Calculated outward shift of the neighbours and defect formation energy are given for 10 calcium vacancies. The calculations were done with PBEsol in VASP.

| crystal | crystal structure | defect | mean outward shift of neighbours (Å) | defect formation energy (eV) |
|---|---|---|---|---|
| CaCuO2 | P4/mmm | Ca vacancy, cell of 31 atoms | 0.1 | 7.175 |
| SrCaCu2O4 | P4/mmm | Ca vacancy, cell of 31 atoms | 0.1 | 7.633 |
| CaCl2 | Pnnm | Ca vacancy, cell of 23 atoms | 0.3 | 9.903 |
| Ca3SnH2 | Cmcm | Ca vacancy (4-fold site), cell of 23 atoms | 0.1 | 3.471 |
| CaNi2P2 | I4/mmm | Ca vacancy, cell of 24 atoms | 0.0 | 3.430 |
| CaMgTe2 | P3m1 | Ca vacancy, +1.2% biaxial strain in the (0001) plane, cell of 35 atoms | -0.4 | 4.767 |
| CaCN2 | R-3m | Ca vacancy, −0.5% biaxial strain in the (0001) plane, cell of 31 atoms | 0.2 | 8.103 |
| Ca4Te3Se | Pm-3m | Ca vacancy (next to 6 Te), cell of 31 atoms | 0.0 | 5.389 |
| Ca2Pd3Ge | R-3m | Ca vacancy, cell of 23 atoms | -0.1 | 1.656 |
| CaAl2 | cubic Laves | Ca vacancy, cell of 23 atoms | 0.0 | 2.309 |

- In most cases, a higher defect formation energy goes with a larger outward shift of the neighbours. Exceptions may occur.
- Against this tendency, the outward shift of the neighbours of the Ca vacancy in CaMgTe2 (-0.4 Å) is smaller than that of the Ca vacancy in CaAl2 (0.0 Å), although the Ca vacancy in CaMgTe2 has a higher defect formation energy (4.767 eV against 2.309 eV).
- Of all entries, the outward shift of the neighbours of the Ca vacancy in CaCl2 is largest (0.3 Å). That of the Ca vacancy in CaMgTe2 is smallest (-0.4 Å).

The defects carry no charge. Energies are stated for exchange of atoms with the pure elements.